## Crystals that contain silicon: minimum direct gap and density

The table below lists the minimum direct gap and density of 15 crystals that contain silicon, calculated with HSE06 in the unnamed code.

| crystal | minimum direct gap (eV) | density (g/cm³) |
|---|---|---|
| CaSiF6 (Fm-3m) | 9.669 | 2.5 |
| Hf2SiGeO8 (I-4m2) | 6.892 | 7.2 |
| Lu2Si2O7 (C2/m) | 6.507 | 6.2 |
| ZnSiO3 (R-3) | 6.153 | 5.2 |
| La2CdSiO6 (R-3) | 5.878 | 7.0 |
| HfZn2SiO6 (R3) | 5.351 | 7.2 |
| SiC (P6_3mc) | 4.125 | 3.2 |
| SiSe2 (C222_1) | 2.897 | 3.6 |
| ZnCu2SiS4 (Pmn2_1) | 2.654 | 4.0 |
| CdCu2SiS4 (Pmn2_1) | 2.340 | 4.2 |
| Si6GeC5 (P31m) | 2.266 | 3.6 |
| Ag2SiSe3 (Cmc2_1) | 1.821 | 5.3 |
| CdSiAs2 (I-42d) | 1.424 | 5.0 |
| CdCu2SiTe4 (I-42m) | 1.320 | 5.7 |
| Ru2SiGe (P2_1) | 0.772 | 9.3 |

The density is highest for Ru2SiGe and lowest for CaSiF6, at 9.3 g/cm³ and 2.5 g/cm³ respectively. Within this set, the minimum direct gap does not follow the density in any clear way. Although the density of ZnSiO3 (5.2 g/cm³) nearly equals that of Ag2SiSe3 (5.3 g/cm³), the minimum direct gap differs clearly, 6.153 eV for ZnSiO3 and 1.821 eV for Ag2SiSe3.